Calculated maximum shift of a host atom, defect formation energy and outward shift of the neighbours of point defects in crystals that contain tungsten

Values: maximum shift of a host atom, defect formation energy and outward shift of the neighbours of 8 point defects in crystals that contain tungsten, obtained from PET-MAD-S 1.6 calculations run in UPET.

```
crystal	crystal structure	defect	max. shift of a host atom (Å)	defect formation energy (eV)	mean outward shift of neighbours (Å)
TaWN2	Imm2	Ta-on-W antisite, cell of 32 atoms	0.018	-2.40	0.015
W7Mo	P-4m2	W-on-Mo antisite, cell of 32 atoms	0.021	-0.16	0.001
WN	WC type	N vacancy, cell of 35 atoms	0.052	0.58	0.048
WMoS4	–	Mo vacancy, sheet, cell of 35 atoms	0.081	5.90	0.029
TaW2N3	P-6m2	N vacancy (next to 3 Ta and 3 W), cell of 23 atoms	0.082	1.37	0.001
Ti4Al2WC3	R3m	Ti vacancy (site 1 of 4), cell of 39 atoms	0.091	6.12	0.033
WMo3N4	P-6m2	W vacancy, cell of 31 atoms	0.179	-0.19	0.064
W2MoN3	P-6m2	Mo vacancy, cell of 23 atoms	0.202	-1.77	0.068
```

Crystals with a larger maximum shift of a host atom mostly have a larger outward shift of the neighbours as well. Compare the N vacancy in TaW2N3 and the N vacancy in WN: the maximum shift of a host atom is 0.082 Å against 0.052 Å, so larger for the N vacancy in TaW2N3, but the outward shift of the neighbours of the N vacancy in TaW2N3, 0.001 Å, is smaller than the 0.048 Å of the N vacancy in WN.